For this part of the report, 7 crystals of space group P-3m1 were calculated with PBE in the unnamed plane-wave code, and their density and volume per atom are given in the table. The mean atomic mass was not calculated in the runs. It was worked out from the chemical formula.

```
crystal,density (g/cm³),volume per atom (Å³),mean atomic mass (u)
Li2BrCl,2.8,19.0,32.31
V2In4O7,4.7,18.4,51.78
Rb2PtC2,4.8,27.2,78.01
ScAlIn2O4,5.6,13.5,45.70
YNbBe2Ge2,6.1,15.7,57.52
Bi2Te,8.5,35.5,181.85
PtSb2,9.7,24.7,146.20
```

When the crystals were compared, those with a higher mean atomic mass mostly also had a larger volume per atom. This did not hold for YNbBe2Ge2 and Li2BrCl. The mean atomic mass of YNbBe2Ge2 was higher, 57.52 u against 32.31 u, yet its volume per atom was smaller, 15.7 Å³ against 19.0 Å³. Bi2Te came out with the largest volume per atom, 35.5 Å³, and ScAlIn2O4 with the smallest volume per atom, 13.5 Å³.